Table of crystals of three elements: elastic constant C44 and Poisson's ratio

The table lists the elastic constant C44 and Poisson's ratio of 14 crystals of three elements. All values were calculated with PBE+D3(BJ) in SIESTA.

| crystal | structure | C44 (GPa) | Poisson's ratio |
|---|---|---|---|
| ZnGeN2 | R-3m | 55.95 | 0.28 |
| MgSiN2 | R3m | 45.96 | 0.29 |
| MgSnN2 | R3m | 40.81 | 0.30 |
| BiSbI6 | R3 | 7.92 | 0.27 |
| Li2SnF6 | P-31m | 48.17 | 0.24 |
| ZnSiN2 | R-3m | 87.79 | 0.26 |
| Ga2TeSe | P-6m2 | 15.50 | 0.25 |
| Al2AsP | R3m | 38.01 | 0.27 |
| Li2CuBr3 | P-3m1 | 18.57 | 0.29 |
| CaPbF4 | R-3m | 34.47 | 0.33 |
| MgGeN2 | R3m | 42.63 | 0.29 |
| Al2SbAs | P3m1 | 26.42 | 0.27 |
| Mg2AsCl | R3m | 11.55 | 0.36 |
| Na6BiSb | P-6m2 | 8.76 | 0.23 |

The Poisson's ratio ranges from 0.23 for Na6BiSb to 0.36 for Mg2AsCl. In this table, no clear relation is seen between Poisson's ratio and elastic constant C44. Averaged over the 4 crystals that contain magnesium, the Poisson's ratio is 0.31. Averaged over the others, it is 0.27.